For 10 crystals with the Heusler structure I computed the degree of spin polarisation near the Fermi level, Fermi velocity and maximum atomic spin moment using LDA as implemented in Quantum ESPRESSO. The values are collected below. The crystal structures were relaxed beforehand with PBEsol, not with the method used here. The mean atomic mass is determined by the formula and is not a computed result.

| crystal | degree of spin polarisation (%) | mean Fermi velocity (×10⁵ m/s) | mean atomic mass (u) | max. spin moment of an atom (μB) |
|---|---|---|---|---|
| MnPd2Ge | 12 | 5.26 | 85 | 3.7 |
| MnPt2Sb | 14 | 5.46 | 142 | 3.8 |
| MnAlAu2 | 23 | 7.80 | 119 | 3.6 |
| MnBe2Co | 26 | 4.52 | 33 | 2.3 |
| MnCoSn2 | 43 | 2.08 | 88 | 2.3 |
| CrBe2Co | 45 | 3.14 | 32 | 1.7 |
| MnCu2Sb | 47 | 4.21 | 76 | 3.5 |
| GaFe2Au | 56 | 3.04 | 95 | 2.2 |
| FeNi2Sb | 63 | 2.39 | 74 | 2.7 |
| MnAlCo2 | 87 | 1.50 | 50 | 2.5 |

- On the whole, the Fermi velocity is lower where the degree of spin polarisation near the Fermi level is higher.
- An exception I find is MnAlAu2, whose degree of spin polarisation near the Fermi level (23 %) is higher than that of MnPd2Ge (12 %) while its Fermi velocity (7.80 ×10⁵ m/s) is higher than that of MnPd2Ge (5.26 ×10⁵ m/s).
- Another case that does not fit is MnCu2Sb compared with MnCoSn2. The degree of spin polarisation near the Fermi level of MnCu2Sb is higher (47 % for MnCu2Sb, 43 % for MnCoSn2), while its Fermi velocity is higher (4.21 ×10⁵ m/s for MnCu2Sb, 2.08 ×10⁵ m/s for MnCoSn2).